Given below are change in volume per atom and distance to the site's neighbours of 6 point defects in crystals that contain nitrogen, as calculated with PBE+D3(BJ) using the unnamed code.

```
crystal       crystal structure                                                               defect  change in volume (%)  mean distance to neighbours (Å)
Ti2BrN2Cl                  Pmm2                                           Te-doped, cell of 24 atoms                  1.68                             2.78
Al2PN                       R3m                                                                25% O                  3.38                             2.19
HfNCl                      R-3m  O-doped, +1.6% biaxial strain in the (0001) plane, cell of 24 atoms                 -0.21                             2.18
Zr2TiSnN4Cl4               Fmm2                                           Sb-doped, cell of 36 atoms                  0.63                             2.12
AlBPN                     P-6m2                                           Ti-doped, cell of 36 atoms                 -2.67                             1.88
AlB2PN2                      Cm                                                              8.33% O                 -2.85                             1.42
```

A tendency is seen: as the change in volume per atom rises, the distance to the site's neighbours mostly rises with it. The trend is not followed by Al2PN with 25% O and Te-doped Ti2BrN2Cl. The change in volume per atom of Al2PN with 25% O is larger (3.38 %, against 1.68 % for Te-doped Ti2BrN2Cl), while the distance to the site's neighbours of Al2PN with 25% O, at 2.19 Å, is smaller than the 2.78 Å of Te-doped Ti2BrN2Cl. A mean distance to the site's neighbours of 2.36 Å is found for the 3 crystals that contain chlorine, against 1.83 Å for the rest. The largest distance to the site's neighbours is found for Te-doped Ti2BrN2Cl (2.78 Å), the smallest for AlB2PN2 with 8.33% O (1.42 Å).